# Worked example: formation energy, lattice parameter a and density of crystals of space group P3m1 that contain carbon

The formation energy, lattice parameter a and density of 15 crystals of space group P3m1 that contain carbon appear in the table that follows. They come from calculations with rev-vdW-DF2, carried out in Quantum ESPRESSO 7.5. The mean atomic mass is simply worked out from the formula, and so stands apart from the calculated values.

| crystal | mean atomic mass (u) | formation energy (eV/atom) | a (Å) | density (g/cm³) |
|---|---|---|---|---|
| TaSi5Ge3C3 | 48 | 0.16 | 3.003 | 5.316 |
| Si3GeC2 | 30 | 0.11 | 3.036 | 3.607 |
| Si4GeC3 | 28 | 0.03 | 3.047 | 3.430 |
| Si2Ge3C3 | 39 | 0.26 | 3.081 | 4.458 |
| Si5SnPbC5 | 44 | -0.10 | 3.122 | 5.321 |
| TaSiSnC | 85 | 0.49 | 3.144 | 8.509 |
| Ge2SnC | 69 | 0.47 | 3.193 | 5.984 |
| SiPb7C8 | 98 | 1.38 | 3.280 | 9.349 |
| TaGeSnC | 96 | 0.59 | 3.287 | 8.131 |
| Hf2Si4Ge3C3 | 60 | 0.11 | 3.352 | 6.165 |
| Zr2Si4Ge3C3 | 46 | 0.10 | 3.365 | 4.616 |
| Ge3Sn4Pb4C5 | 99 | 0.91 | 3.603 | 7.521 |
| Hf3Ge2Pb3C4 | 113 | 0.51 | 3.613 | 9.293 |
| Ge2SnPb2C | 115 | 0.71 | 3.653 | 7.541 |
| GePb6C5 | 115 | 1.31 | 3.836 | 9.162 |

The lattice parameter a is largest for GePb6C5 (3.836 Å) and smallest for TaSi5Ge3C3 (3.003 Å). Crystals with a larger lattice parameter a tend, on the whole, to have a higher mean atomic mass as well. This does not hold for every pair. Although the lattice parameter a of Zr2Si4Ge3C3 (3.365 Å) is larger than that of TaSiSnC (3.144 Å), the mean atomic mass of Zr2Si4Ge3C3 is lower: 46 u against 85 u.